### Calculated formation energy and band gap for crystals that contain oxygen

Listed below are 10 crystals that contain oxygen together with their formation energy and band gap. The values come from PBEsol calculations performed in Quantum ESPRESSO. The mean atomic mass is not a calculated result but follows directly from the chemical formula.

| crystal | structure | mean atomic mass (u) | formation energy (eV/atom) | band gap (eV) |
|---|---|---|---|---|
| Li2VAlO4 | Pmmn | 19.5 | -2.4226 | 0.0 |
| NaO | P4_2/mmc | 19.5 | -0.6769 | 0.0 |
| MgCuO2 | P3m1 | 30.0 | -1.5881 | 0.0 |
| TiO | WC type | 31.9 | -2.6370 | 0.0 |
| KSnO3 | P4mm | 41.2 | -1.2506 | 0.0 |
| SrZrO3 | Imma | 45.4 | -3.3959 | 3.6 |
| Zr2HfTiSO7 | C2 | 46.1 | -3.0358 | 1.9 |
| CrW2O9 | Cmmm | 47.0 | -1.8570 | 0.0 |
| La2VCoO6 | P4/mmm | 48.4 | -2.6849 | 0.0 |
| HfNbPb2O6 | P4/mmm | 78.2 | -2.3022 | 0.0 |

There is a general tendency for the band gap to decrease as the formation energy increases, with some departures from it. The highest formation energy in the table belongs to NaO (-0.6769 eV/atom), and the lowest to SrZrO3 (-3.3959 eV/atom).

The band gaps obtained with PBEsol are, as a rule, smaller than measured band gaps.